All values in this table were calculated with CHGNet 0.3.0, using the chgnet package. It covers the Young's modulus and lattice parameter c of 7 crystals with the rutile structure.

| crystal | Young's modulus (GPa) | c (Å) |
|---|---|---|
| TiO2 | 237 | 2.967 |
| GeO2 | 252 | 2.906 |
| FeF2 | 50 | 3.365 |
| HfO2 | 224 | 3.221 |
| SnO2 | 147 | 3.233 |
| MnF2 | 63 | 3.342 |
| SiO2 | 358 | 2.698 |

Of all entries, SiO2 had the highest Young's modulus (358 GPa) and FeF2 the lowest (50 GPa). The ranking by Young's modulus was the exact reverse of the ranking by lattice parameter c. In the series SiO2 358 GPa, GeO2 252 GPa, SnO2 147 GPa, where one element moved down a group, the Young's modulus fell at each step.